Below are 10 crystals that contain tantalum with their elastic constant C13, volume per atom, minimum optical phonon frequency and Debye temperature, each calculated with PBEsol using Quantum ESPRESSO 7.5.

| crystal | structure | C13 (GPa) | volume per atom (Å³) | min. optical phonon at Γ (cm⁻¹) | elastic Debye temperature (K) |
|---|---|---|---|---|---|
| TaV2N3 | R32 | 150.01 | 9.19 | 298 | 801 |
| TaSi2C3 | I-4m2 | 160.01 | 11.57 | 145 | 519 |
| TaW2N3 | R32 | 248.22 | 10.25 | 145 | 554 |
| BaTaNO2 | P4mm | 94.68 | 13.88 | 127 | 456 |
| HfTa3C4 | P4/mmm | 136.09 | 11.22 | 115 | 579 |
| Ba2TaAlO6 | P4/mmm | 110.44 | 12.78 | 106 | 555 |
| SrTaNO2 | P4mm | 107.62 | 13.19 | 104 | 472 |
| Zr2TaSi2 | P4/mbm | 108.93 | 17.21 | 99 | 481 |
| NaTaO2 | P6_3/mmc | 59.77 | 10.83 | 58 | 529 |
| Ta2Cu | P4/mmm | 135.44 | 17.40 | 52 | 256 |

- TaV2N3 has the highest Debye temperature in the table (801 K), and Ta2Cu has the lowest (256 K).
- Crystals with a higher Debye temperature mostly have a smaller volume per atom.
- One exception: HfTa3C4 has a higher Debye temperature than TaW2N3 (579 K against 554 K), while its volume per atom is larger (11.22 Å³ against 10.25 Å³).
- For SrTaNO2 and Zr2TaSi2, the Debye temperature is close (472 K, 481 K), while the volume per atom is not (13.19 Å³, 17.21 Å³).

The calculations say nothing about whether all of these crystals can be made. Some have been described only on paper.